The work function, density of states near the Fermi level, maximum atomic spin moment and surface energy of 14 films with (110) faces are given in the table below. None of these values is measured: each was calculated with PBEsol in GPAW.

```
crystal        crystal structure   film  work function (eV)  DOS within 0.2 eV of the Fermi level (states/eV per atom)  max. spin moment of an atom (μB)  surface energy (J/m²)
Co3Ni2Ru(110)               Pmmm  4.1 Å                5.17                                                        1.5                             1.773                  2.386
CoNiPt(110)                 I4mm  9.3 Å                5.20                                                        1.3                             1.965                  2.505
Co2Ag(110)                I4/mmm  3.8 Å                4.83                                                        1.2                             1.882                  2.008
FeCoPd(110)                 I4mm  3.9 Å                4.84                                                        1.2                             2.997                  2.197
V2FeRu(110)               P4/mmm  8.3 Å                4.74                                                        1.1                             1.155                  2.706
Co2Pd(110)                I4/mmm  5.5 Å                4.95                                                        1.1                             1.937                  2.337
CoCu3(110)                  Pmmm  8.1 Å                5.00                                                        1.0                             1.614                  1.818
Mn2CdSi(110)              P4/mmm  5.8 Å                4.43                                                        0.9                             2.826                  1.596
NbZn2Fe(110)              P4/mmm  5.8 Å                4.28                                                        0.8                             2.444                  2.042
Fe2CoRh(110)              P4/mmm  6.1 Å                4.92                                                        0.7                             2.993                  2.413
MnAl2Cu(110)              P4/mmm  4.0 Å                4.58                                                        0.6                             2.866                  1.696
AlFeCoNi(110)               P4mm  8.1 Å                4.78                                                        0.6                             2.824                  1.998
MnAu2(110)                I4/mmm  7.1 Å                4.82                                                        0.5                             3.889                  1.212
HfTiCrN3(110)               I4mm  6.5 Å                2.87                                                        0.3                             2.628                  1.360
```

On the whole, crystals with a higher density of states near the Fermi level also have a larger work function, although the pattern is not perfect. One exception concerns V2FeRu(110) and Fe2CoRh(110). The density of states near the Fermi level is higher for V2FeRu(110) (1.1 states/eV per atom) than for Fe2CoRh(110) (0.7 states/eV per atom), while the work function of V2FeRu(110), at 4.74 eV, is smaller than that of Fe2CoRh(110), at 4.92 eV. Of the crystals in the table, CoNiPt(110) has the largest work function (5.20 eV) and HfTiCrN3(110) has the smallest work function (2.87 eV). The 8 crystals that contain cobalt have a mean work function of 4.96 eV, whereas the others have a mean of 4.29 eV.